## Work function and mean nearest-neighbour distance across films that contain ruthenium

Table below has 10 films that contain ruthenium. Columns: work function and mean nearest-neighbour distance. All values calculated with PBE in Quantum ESPRESSO.

```
crystal         crystal structure                     film  work function (eV)  mean nearest-neighbour distance (Å)
TiAlRu2(110)                    –   9 Å, Al at the surface                 4.6                                 2.57
Ru3Mo2(001)                     –  10 Å, Mo at the surface                 4.7                                 2.69
CoRuSi2(100)                 P2_1                    9.2 Å                 4.4                                 2.32
CuRu3(11-20)                P-6m2                    8.1 Å                 4.3                                 2.55
Ru2SiGe(001)                 P2_1                    4.8 Å                 4.6                                 2.45
Al2Ru(100)                 I4/mmm                    7.9 Å                 4.3                                 2.58
Sr2RuMoO6(100)               I4/m                    5.6 Å                 4.2                                 1.97
NaRuO2(11-20)                R-3m                    4.7 Å                 2.9                                 2.06
Ir4Ru2P3(111)                   –  10 Å, Ru at the surface                 4.6                                 2.40
ZrRuN2(11-20)                R-3m                    6.6 Å                 4.0                                 2.12
```

Sorting by work function roughly sorts by mean nearest-neighbour distance too. A larger work function mostly goes with a larger mean nearest-neighbour distance. One case that does not fit: Ir4Ru2P3(111) against Al2Ru(100). The work function of Ir4Ru2P3(111) is larger (4.6 eV against 4.3 eV). Its mean nearest-neighbour distance is smaller (2.40 Å against 2.58 Å). Ru3Mo2(001) has the largest mean nearest-neighbour distance in the table, 2.69 Å. Sr2RuMoO6(100) has the smallest, 1.97 Å.